The table lists the minimum direct gap and mean nearest-neighbour distance of 14 films with (010) faces, calculated with r2SCAN in the unnamed plane-wave code.

| crystal | crystal structure | film | minimum direct gap (eV) | mean nearest-neighbour distance (Å) |
|---|---|---|---|---|
| KClO3(010) | P2_1/m | 8.4 Å | 5.648 | 1.7324 |
| SrSO3(010) | P2_1/m | 13.1 Å | 4.458 | 1.7362 |
| SnSiO4(010) | Cmmm | 16.3 Å | 2.308 | 1.8390 |
| Li2O(010) | Pnma | 6.2 Å | 2.959 | 1.8555 |
| SrW2O6(010) | C2/m | 4.4 Å | 3.190 | 1.8847 |
| MgZnO2(010) | Pmc2_1 | 11.2 Å | 2.215 | 1.9267 |
| ZrGeO4(010) | Cmmm | 16.9 Å | 1.583 | 1.9287 |
| Sc4AlGaN6(010) | C2/m | 13.8 Å | 0.981 | 2.1020 |
| OsP2(010) | Pnnm | 8.8 Å | 0.784 | 2.2483 |
| Li3AlGa2Se3S3(010) | Cm | 5.5 Å | 2.044 | 2.3538 |
| Zn2CdHg2Te5(010) | Imm2 | 4.5 Å | 1.789 | 2.6665 |
| ZnHg2Te3(010) | Imm2 | 20.0 Å | 0.672 | 2.7052 |
| Na3Ag2Cl5(010) | Immm | 5.5 Å | 2.951 | 2.7415 |
| NaCdSb(010) | Pnma | 7.1 Å | 0.783 | 2.9553 |

On the whole, the minimum direct gap and the mean nearest-neighbour distance move in opposite directions: where the minimum direct gap is larger, the mean nearest-neighbour distance is mostly smaller. An exception can be seen in Na3Ag2Cl5(010) and ZrGeO4(010). With a minimum direct gap of 2.951 eV against 1.583 eV, Na3Ag2Cl5(010) has the larger minimum direct gap, and still its mean nearest-neighbour distance is larger: 2.7415 Å against 1.9287 Å for ZrGeO4(010).